The densities of states near the Fermi level of 12 crystals that contain silicon were calculated with GPAW at the LDA level and are collected in the table. The crystal structures had been relaxed beforehand with PBEsol. The mean atomic mass column is derived from the formula and is not a result of the runs.

```
crystal,mean atomic mass (u),DOS within 0.2 eV of the Fermi level (states/eV per atom)
Lu2FeRuSi2 (P-4m2),94,0.731
FeCo3Si4 (R3),43,0.759
Si5C (I-4m2),25,0.061
Ni2Si (P6_3/mmc),48,0.548
VSi2 (P6_222),36,0.563
Ti2VSi (P4/mmm),44,1.051
Ti2TaNbSi4 (Pmm2),60,0.548
TaCoIrSi2 (Cmme),98,0.497
NaLaNi4Si2 (P-6m2),57,0.685
YVCu2Si4 (P4mm),47,0.386
ZrHfNiSi2 (I-4m2),77,0.846
SnGeSiC (Pmm2),58,0.296
```

The density of states near the Fermi level and the mean atomic mass do not appear to be related here in any clear way. At the top end, Ti2VSi reaches a density of states near the Fermi level of 1.051 states/eV per atom, and at the bottom end Si5C has 0.061 states/eV per atom.